For 9 crystals of space group C2/m that contain sulfur we tabulate the volume per atom, effective electron mass and band gap. These are computed results, obtained with PBE using GPAW 26.7.0. The mean atomic mass in the table is not a calculated result. It follows directly from the chemical formula.

| crystal | volume per atom (Å³) | electron mass (mₑ) | band gap (eV) | mean atomic mass (u) |
|---|---|---|---|---|
| LiPS3 | 21.97 | 1.65 | 1.7 | 27 |
| Ca4CSI2 | 27.04 | 0.54 | 0.9 | 57 |
| NaAu3S2 | 24.88 | 0.37 | 1.0 | 113 |
| TlAu3S2 | 27.18 | 0.26 | 0.8 | 143 |
| NaLi2Bi3S6 | 22.67 | 0.26 | 1.4 | 71 |
| Na2LiBi3S6 | 23.56 | 0.25 | 1.4 | 73 |
| InCdS2Br | 25.27 | 0.19 | 1.4 | 74 |
| AlGaS3 | 19.55 | 0.17 | 1.3 | 39 |
| BiSbTe2S | 33.70 | 0.16 | 0.4 | 124 |

As a general trend, a crystal with a larger band gap tends to have a smaller volume per atom. One case running against this is NaLi2Bi3S6, whose band gap (1.4 eV) exceeds that of AlGaS3 (1.3 eV) while its volume per atom (22.67 Å³) is larger than that of AlGaS3 (19.55 Å³). Of the crystals in the table, 3 contain lithium. Their band gap averages 1.5 eV, against 1.0 eV for the others. Whether all of these crystals can be made is not something these calculations reveal, and some exist only on paper.